We calculated the band gap and effective electron mass of 12 crystals that contain lead using PBE as implemented in Quantum ESPRESSO, and the results are collected in the following table. The mean atomic mass is not a calculated result but follows directly from the chemical formula.

```
crystal               band gap (eV)  mean atomic mass (u)  electron mass (mₑ)
GePb2O6 (C222)                  0.7                    65                0.34
Si2GePbO8 (Pm)                  0.8                    39                0.32
Tl2SnPbI6 (P4/m)                1.1                   150                0.16
NbPbAsO6 (P312)                 1.3                    52                0.62
SnPb2Se4 (Ama2)                 1.3                   121                0.48
CsPbI3 (P4/mbm)                 1.6                   144                0.20
Ta2Pb2O7 (Fd-3m)                1.7                    81                1.03
WPb2O5 (Pnma)                   1.7                    85                0.80
MgMoPb2O6 (Fm-3m)               1.7                    63                0.92
Ti2SnPb3O9 (Pm)                 2.1                    65                1.50
W2Pb6Br3ClO10 (Amm2)            2.5                    93                1.60
CsInPb2F6 (R3)                  3.6                    78                0.86
```

The effective electron mass ranges from 0.16 mₑ for Tl2SnPbI6 to 1.60 mₑ for W2Pb6Br3ClO10. The band gap and the effective electron mass tend to increase together, so that crystals whose band gap is larger mostly show a larger effective electron mass. This trend does not hold for every pair, however. Of Tl2SnPbI6 and GePb2O6, Tl2SnPbI6 has the larger band gap (1.1 eV against 0.7 eV), yet its effective electron mass (0.16 mₑ) is smaller than that of GePb2O6 (0.34 mₑ). The 8 crystals that contain oxygen have a mean effective electron mass of 0.89 mₑ, while the remaining ones average 0.42 mₑ.

Calculations with PBE usually underestimate band gaps relative to measurement. Some of these crystals exist only on paper, and calculations of this kind cannot show whether all of them can be made.